The table below lists the Debye temperature and maximum zone-centre phonon frequency without LO shift of 9 crystals of space group P-4m2, all calculated with GFN1-xTB in tblite.

```
crystal,elastic Debye temperature (K),"max. phonon at Γ, no LO shift (cm⁻¹)"
AlIn5P6,283.76,365.6
GaAlAs2,298.52,328.1
AlInP2,331.67,367.8
Al4As3P,350.69,408.2
Be4Te3Se,413.56,665.1
Al4AsP3,433.63,420.5
Si2GeC,560.23,490.7
NbSi3C4,662.48,754.6
B2AsN,916.04,851.5
```

Crystals with a higher maximum zone-centre phonon frequency without LO shift mostly show a higher Debye temperature as well, with some exceptions. Comparing AlIn5P6 and GaAlAs2 shows an exception. The maximum zone-centre phonon frequency without LO shift is higher for AlIn5P6 (365.6 cm⁻¹) than for GaAlAs2 (328.1 cm⁻¹). The Debye temperature, however, is lower for AlIn5P6 (283.76 K) than for GaAlAs2 (298.52 K). B2AsN has the highest Debye temperature in the table, at 916.04 K, while AlIn5P6 has the lowest Debye temperature, at 283.76 K. Taking only the 5 crystals that contain aluminium, the mean Debye temperature is 339.65 K. For the others it is 638.08 K.